The change in volume per atom and maximum gap near the Fermi level given below were computed for 9 point defects in crystals that contain silicon at the PBEsol level, with VASP 6.6.1 used for all runs.

```
crystal,crystal structure,defect,change in volume (%),max. gap near the Fermi level (eV)
Si3GeO8,P-4,"Ga-doped, cell of 24 atoms",2.3,4.2
SiGeSn2O8,Immm,"F-doped, cell of 24 atoms",3.5,0.9
Li2Si2O5,Ccc2,25% Cd,5.9,2.7
Si3Bi2O9,P6_3/m,"H-doped, cell of 28 atoms",0.8,2.7
Si15Ge,Amm2,"P-doped, cell of 32 atoms",-0.8,0.3
In2Si2O7,C2/m,7.14% N,0.9,1.3
SiC,P6_3mc,"B-doped, −1.6% biaxial strain in the (0001) plane, cell of 32 atoms",1.0,1.2
MgZnSiO4,Imma,"Sb-doped, cell of 28 atoms",4.6,1.1
TiSiN2O,Cm,25% F,-0.6,2.0
```

The values of change in volume per atom show no clear dependence on maximum gap near the Fermi level here. In terms of maximum gap near the Fermi level, Ga-doped Si3GeO8 comes out on top with 4.2 eV, and P-doped Si15Ge at the bottom with 0.3 eV.